Computed net spin moment per atom and density of states near the Fermi level for a set of crystals that contain lead

The net spin moment per atom and density of states near the Fermi level given here for 8 crystals that contain lead were obtained by calculation, with WC as the method and FLEUR as the code. The structures used here were relaxed beforehand with PBEsol, a separate method from the one used for the properties. The mean atomic mass is not a calculated result. It follows directly from the chemical formula.

| crystal | structure | mean atomic mass (u) | net moment per atom (μB) | DOS within 0.2 eV of the Fermi level (states/eV per atom) |
|---|---|---|---|---|
| Co3PbN | Pm-3m | 80 | 0.583 | 0.95 |
| Mn3Ge2Pb | P6/mmm | 86 | 0.949 | 0.47 |
| CdFeNiPb | P4mm | 109 | 0.651 | 0.85 |
| TaMnSi2Pb2 | C2/m | 118 | 0.562 | 0.59 |
| TaFeSi2Pb2 | C2/m | 118 | 0.356 | 0.59 |
| YRu3Pb2 | P6/mmm | 134 | 0.113 | 1.07 |
| CdFePtPb | P4mm | 143 | 0.665 | 0.98 |
| NdAuPb | P6_3mc | 183 | 1.089 | 5.65 |

The values for mean atomic mass and net spin moment per atom appear unrelated in this table. Of the crystals in the table, NdAuPb has the largest net spin moment per atom, at 1.089 μB, and YRu3Pb2 the smallest net spin moment per atom, at 0.113 μB.